Using VASP 6.6.1 with LDA, we computed the density, band gap and maximum zone-centre phonon frequency without LO shift of 11 crystals that contain zinc. The table summarizes the results.

| crystal | structure | density (g/cm³) | band gap (eV) | max. phonon at Γ, no LO shift (cm⁻¹) |
|---|---|---|---|---|
| CaZnSi2O6 | C2/c | 3.98 | 4.24 | 1043.40 |
| Ca5ZnO6 | P-3m1 | 4.03 | 3.52 | 571.11 |
| MgZnO2 | R3m | 4.40 | 1.51 | 632.42 |
| Sc3ZnO | Pm-3m | 4.62 | 0.00 | 549.39 |
| Zn2AsBr | R3m | 5.02 | 0.00 | 267.74 |
| MgZnO2 | R-3m | 5.48 | 2.84 | 553.29 |
| ZnSe | wurtzite | 5.52 | 1.30 | 221.55 |
| Zn3SiTe | Pmmm | 5.69 | 0.00 | 365.73 |
| ZnSnN2 | P3m1 | 6.69 | 0.00 | 633.27 |
| ZnHgSe2 | R3m | 7.09 | 0.00 | 216.95 |
| ZnHgSe2 | P-4m2 | 7.11 | 0.00 | 214.66 |

Of all entries, ZnHgSe2 (P-4m2) has the highest density, at 7.11 g/cm³, and CaZnSi2O6 the lowest, at 3.98 g/cm³. As the density rises, the band gap mostly drops, though not in every case.

ZnSe runs against this trend: its density is higher than that of Sc3ZnO (5.52 g/cm³ against 4.62 g/cm³), yet its band gap, at 1.30 eV, is larger than the 0.00 eV of Sc3ZnO. For the 5 crystals that contain oxygen, the mean density is 4.50 g/cm³, compared with 6.19 g/cm³ for all other entries.